We calculated the volume per atom and lattice thermal conductivity at 300 K of 6 crystals of space group R-3m that contain phosphorus with PET-OMat-S, using UPET 0.3.1. The results are collected in the table.

```json
[
  {"crystal": "K4BeP2", "volume per atom (Å³)": 32.71, "lattice thermal conductivity at 300 K (W/(m K))": 1.12},
  {"crystal": "BP", "volume per atom (Å³)": 11.79, "lattice thermal conductivity at 300 K (W/(m K))": 352.80},
  {"crystal": "Ca2PI", "volume per atom (Å³)": 30.04, "lattice thermal conductivity at 300 K (W/(m K))": 2.33},
  {"crystal": "Ba2PI", "volume per atom (Å³)": 41.45, "lattice thermal conductivity at 300 K (W/(m K))": 1.27},
  {"crystal": "Ba2PBr", "volume per atom (Å³)": 38.42, "lattice thermal conductivity at 300 K (W/(m K))": 1.54},
  {"crystal": "Ca2PBr", "volume per atom (Å³)": 27.54, "lattice thermal conductivity at 300 K (W/(m K))": 2.13}
]
```

On the whole, the volume per atom tended to be smaller where the lattice thermal conductivity at 300 K was higher. Ca2PI and Ca2PBr went against the tendency. The lattice thermal conductivity at 300 K was higher for Ca2PI (2.33 W/(m K)) than for Ca2PBr (2.13 W/(m K)), while the volume per atom of Ca2PI (30.04 Å³) was larger than that of Ca2PBr (27.54 Å³). The lattice thermal conductivity at 300 K ranged from 1.12 W/(m K) for K4BeP2 to 352.80 W/(m K) for BP.